Worked example: the density, band gap and formation energy of crystals that contain rubidium

Here we look at 12 crystals that contain rubidium. Their density, band gap and formation energy, as listed below, are results of calculations with PBE, performed in the unnamed plane-wave code.

| crystal | structure | density (g/cm³) | band gap (eV) | formation energy (eV/atom) |
|---|---|---|---|---|
| RbCa2Nb3O10 | P4/mmm | 4.3 | 1.645 | -2.7639 |
| RbTaO3 | cubic perovskite | 7.8 | 2.067 | -2.5569 |
| Rb4BrClF2 | P4/m | 3.4 | 3.663 | -2.1882 |
| Rb2HfI2Cl4 | I4/mmm | 3.7 | 3.131 | -1.7958 |
| Rb2SnBr6 | Fm-3m | 3.8 | 1.314 | -1.3074 |
| Rb2PtBr3Cl3 | R3m | 4.1 | 1.603 | -1.1999 |
| Cs2RbSn3I9 | P-3m1 | 4.1 | 0.464 | -1.0557 |
| CsRbHgPdI6 | P4/nmm | 4.8 | 0.966 | -0.8882 |
| Rb5AgSe3 | P-62m | 3.3 | 0.856 | -0.8428 |
| Rb2P3 | Fmmm | 2.6 | 0.751 | -0.4676 |
| Rb2PtC2 | P-3m1 | 4.8 | 1.074 | -0.1329 |
| Rb3Ag3Bi2 | P-6m2 | 5.5 | 0.000 | 0.0787 |

Of the crystals in the table, RbTaO3 has the highest density, 7.8 g/cm³, and Rb2P3 has the lowest, 2.6 g/cm³. The band gap does not follow the density in any clear way here.